Below are surface energy and mean nearest-neighbour distance of 8 films that contain caesium. None of the values is measured. They were computed in UPET with PET-MAD-S 1.6+D3(BJ).

```
crystal          crystal structure    film  surface energy (J/m²)  mean nearest-neighbour distance (Å)
CsRbSnF6(11-20)               P3m1  12.4 Å                   0.43                               2.1753
CsLaNF(11-20)                  R3m   3.9 Å                   0.63                               2.3974
CsRbTiF6(11-20)               P3m1  12.1 Å                   0.44                               2.0879
Cs2SnBr6(111)                Fm-3m  18.7 Å                   0.16                               2.8801
CsGeBr2Cl(010)                  Cm   4.0 Å                   0.19                               2.6577
CsKF2(110)                  P4/mmm   8.6 Å                   0.17                               2.7228
CsLiTeO4(100)                  I-4   9.1 Å                   0.39                               1.9926
Cs2SnI6(111)                 Fm-3m  13.3 Å                   0.14                               3.1249
```

- Sorting by mean nearest-neighbour distance roughly reverses the order by surface energy. The crystals with a larger mean nearest-neighbour distance mostly show a lower surface energy.
- The trend fails for CsLaNF(11-20) and CsLiTeO4(100). By mean nearest-neighbour distance, CsLaNF(11-20) is ahead: 2.3974 Å against 1.9926 Å. By surface energy, the result is higher for CsLaNF(11-20): 0.63 J/m² against 0.39 J/m².
- Cs2SnI6(111) has the largest mean nearest-neighbour distance in the table: 3.1249 Å. CsLiTeO4(100) has the smallest: 1.9926 Å.